Calculated longitudinal speed of sound and bulk modulus of crystals that contain calcium

The table below lists the longitudinal speed of sound and bulk modulus of 11 crystals that contain calcium, all calculated with MACE-MPA-0 in MACE.

| crystal | longitudinal speed of sound (km/s) | bulk modulus (GPa) |
|---|---|---|
| CaNbO3 (cubic perovskite) | 7.824 | 191.5 |
| BaCaTi2O6 (Cmcm) | 7.771 | 172.2 |
| CaTi2SnO6 (Amm2) | 5.620 | 77.3 |
| Ba2CaWO6 (Fm-3m) | 5.429 | 107.5 |
| Ba2CaTi3O9 (Cmm2) | 5.279 | 79.6 |
| CaBi2O6 (P4_2/mnm) | 4.724 | 95.3 |
| CaIn2C2 (P2/m) | 4.417 | 65.9 |
| CaPbSe2 (R-3m) | 3.659 | 44.3 |
| CaCdAsBr (P-6m2) | 3.487 | 39.1 |
| BaCaPd4As4 (I4/mmm) | 3.365 | 48.7 |
| CaCdAsI (Pmm2) | 2.801 | 23.8 |

The longitudinal speed of sound ranges from 2.801 km/s for CaCdAsI up to 7.824 km/s for CaNbO3. If you sort the table by longitudinal speed of sound, you will find that a higher longitudinal speed of sound generally means a higher bulk modulus. Not every pair follows this pattern. Compare CaTi2SnO6 and CaBi2O6: CaTi2SnO6 has the higher longitudinal speed of sound, 5.620 km/s to 4.724 km/s, and still its bulk modulus, 77.3 GPa, is lower than the 95.3 GPa of CaBi2O6. Taking the mean longitudinal speed of sound of the 6 crystals that contain oxygen gives 6.108 km/s, and the same mean for all the others gives 3.546 km/s.